Below are the volume per atom and elastic constant C11 for 11 crystals of two elements, calculated with PBEsol as implemented in the unnamed code.

\begin{tabular}{lrrr}
\hline
crystal & structure & volume per atom (Å³) & C11 (GPa) \\
\hline
BN & wurtzite & 5.9 & 948.7 \\
LiPt8 & I4/mmm & 14.6 & 405.6 \\
Cr2Ga & I4/mmm & 12.1 & 355.9 \\
Co3Rh & Cu3Au type & 11.4 & 310.4 \\
Nb2Ni & I4/mcm & 15.2 & 297.5 \\
HfZn2 & cubic Laves & 15.8 & 210.3 \\
NdS & rock salt & 22.9 & 201.1 \\
NiTe & NiAs type & 17.7 & 180.6 \\
IrPb & NiAs type & 20.7 & 171.4 \\
CdO & P4\_2/mnm & 16.8 & 92.6 \\
Ga2Au & CdI2 type & 17.3 & 89.3 \\
\hline
\end{tabular}

On the whole, a larger volume per atom goes along with a lower elastic constant C11 in this set. The trend breaks for NdS relative to CdO, where a larger volume per atom (22.9 Å³ rather than 16.8 Å³) comes with an elastic constant C11 that is higher, namely 201.1 GPa rather than 92.6 GPa. The same happens with LiPt8 and Co3Rh, where LiPt8 has a larger volume per atom of 14.6 Å³ against 11.4 Å³ for Co3Rh and still ends up with a higher elastic constant C11, 405.6 GPa as opposed to 310.4 GPa. The volume per atom spans from 5.9 Å³ for BN up to 22.9 Å³ for NdS.